# Density and lattice parameter a across crystals of space group P4/mmm that contain carbon

For 6 crystals of space group P4/mmm that contain carbon, density and lattice parameter a were calculated with revTPSS, using VASP. The results are tabulated below. The mass column is derived from the formula alone.

| crystal | density (g/cm³) | mean atomic mass (u) | a (Å) |
|---|---|---|---|
| FeRe2SnC | 14.101 | 112 | 4.1324 |
| ZrNbC2 | 7.217 | 52 | 3.2417 |
| HfNbC2 | 10.491 | 74 | 3.2145 |
| TiNbC2 | 6.419 | 41 | 3.1170 |
| Ti2Fe4SnC | 8.096 | 56 | 3.9973 |
| NbVC2 | 6.871 | 42 | 3.0651 |

At the top of the lattice parameter a range is FeRe2SnC with 4.1324 Å. At the bottom is NbVC2 with 3.0651 Å. Crystals with a larger lattice parameter a mostly have a higher mean atomic mass as well. ZrNbC2 and HfNbC2 go against this tendency. ZrNbC2 has the larger lattice parameter a (3.2417 Å against 3.2145 Å), yet its mean atomic mass is lower: 52 u against 74 u. No monotonic trend in lattice parameter a down the group: TiNbC2 3.1170 Å, ZrNbC2 3.2417 Å, HfNbC2 3.2145 Å.